Distance to the site's neighbours, change in volume per atom, maximum gap near the Fermi level and maximum atomic spin moment across point defects in crystals that contain oxygen

Here we have 19 point defects in crystals that contain oxygen, and for each one the distance to the site's neighbours, change in volume per atom, maximum gap near the Fermi level and maximum atomic spin moment were calculated with PBEsol, using the unnamed code.

| crystal | crystal structure | defect | mean distance to neighbours (Å) | change in volume (%) | max. gap near the Fermi level (eV) | max. spin moment of an atom (μB) |
|---|---|---|---|---|---|---|
| ZnSi2SnO7 | C2 | B-doped, cell of 33 atoms | 1.47 | -1.911 | 2.688 | 0.3 |
| Ca2GeO4 | P2_1/c | N-doped, cell of 28 atoms | 1.82 | 0.822 | 2.775 | 0.5 |
| Na2MoO4 | spinel | Ta-doped, cell of 28 atoms | 1.86 | 1.165 | 4.214 | 0.2 |
| Ta2O5 | C2/c | Mn-doped, cell of 28 atoms | 1.89 | -2.246 | 0.699 | 1.5 |
| GaCuW2O8 | P2 | 6.25% N | 1.91 | 0.080 | 0.966 | 0.4 |
| Mg2HfGeO6 | R3 | Al-doped, cell of 40 atoms | 1.94 | -1.769 | 3.958 | 0.1 |
| KNa2AsO4 | I-42m | Sn-doped, cell of 32 atoms | 1.96 | 3.256 | 3.237 | 0.2 |
| AlGa2InO6 | Cm | Zn-doped, cell of 40 atoms | 1.97 | 0.636 | 1.718 | 0.2 |
| Ge2SnO6 | C2/c | Ga-doped, cell of 36 atoms | 2.00 | -0.929 | 2.486 | 0.2 |
| Mg2HfSiO6 | R3 | Ga-doped, cell of 40 atoms | 2.02 | -1.044 | 4.694 | 0.1 |
| CrBO3 | R-3c | Sn-doped, cell of 40 atoms | 2.07 | 3.632 | 1.248 | 2.5 |
| ZnSiO3 | R-3 | Au-doped, cell of 40 atoms | 2.14 | 2.584 | 1.786 | 0.5 |
| ZrSiO4 | I4_1/amd | W-doped, cell of 48 atoms | 2.16 | -0.547 | 3.045 | 1.1 |
| CaSeO4 | I4_1/a | F-doped, cell of 24 atoms | 2.20 | 1.997 | 2.496 | 0.2 |
| LiNbO3 | R3c | Pt-doped, cell of 70 atoms | 2.30 | 1.083 | 1.213 | 0.6 |
| TiO2 | rutile | 25% La | 2.39 | 25.876 | 2.143 | 0.5 |
| La5YO9 | Cm | F-doped, cell of 30 atoms | 2.49 | 1.214 | 3.284 | 0.0 |
| La3FeO6 | R3 | P-doped, cell of 30 atoms | 2.78 | 6.415 | 0.507 | 3.6 |
| Cs2O | Pnnm | N-doped, cell of 24 atoms | 2.85 | 0.616 | 0.326 | 0.9 |

P-doped La3FeO6 comes out with the largest maximum atomic spin moment in the table, 3.6 μB, while F-doped La5YO9 has the smallest, 0.0 μB. Looking across the table, a larger maximum gap near the Fermi level tends to come with a smaller maximum atomic spin moment. Compare W-doped ZrSiO4 with Zn-doped AlGa2InO6. The maximum gap near the Fermi level is larger for W-doped ZrSiO4 (3.045 eV against 1.718 eV), but the maximum atomic spin moment of W-doped ZrSiO4 is larger (1.1 μB against 0.2 μB).